# Calculated minimum direct gap and effective hole mass for crystals of space group Pm

The table holds calculated minimum direct gap and effective hole mass. It covers 8 crystals of space group Pm. The calculations used vdW-DF-C09 in SIESTA. Before these calculations, the structures were relaxed with PBEsol. The mean atomic mass is taken directly from the formula.

```
crystal,minimum direct gap (eV),mean atomic mass (u),hole mass (mₑ)
Ga5In3P8,1.1,59,0.215
Al8SbAs7,1.3,54,0.305
Ga5In3N8,0.8,50,0.252
TaNbV2O10,1.4,38,2.101
Ga3AlN4,2.5,37,0.490
HfSi5N8,3.0,31,1.125
ZrSi5N8,2.7,25,1.151
Si5GeN8,4.2,23,1.030
```

In most cases a larger effective hole mass goes with a lower mean atomic mass. This is a tendency, not a law. Not every pair fits. For TaNbV2O10 the effective hole mass is 2.101 mₑ and the mean atomic mass is 38 u. For Si5GeN8 they are 1.030 mₑ and 23 u. The mean atomic mass of TaNbV2O10 is higher, although its effective hole mass is larger. The largest effective hole mass belongs to TaNbV2O10, at 2.101 mₑ. The smallest effective hole mass belongs to Ga5In3P8, at 0.215 mₑ.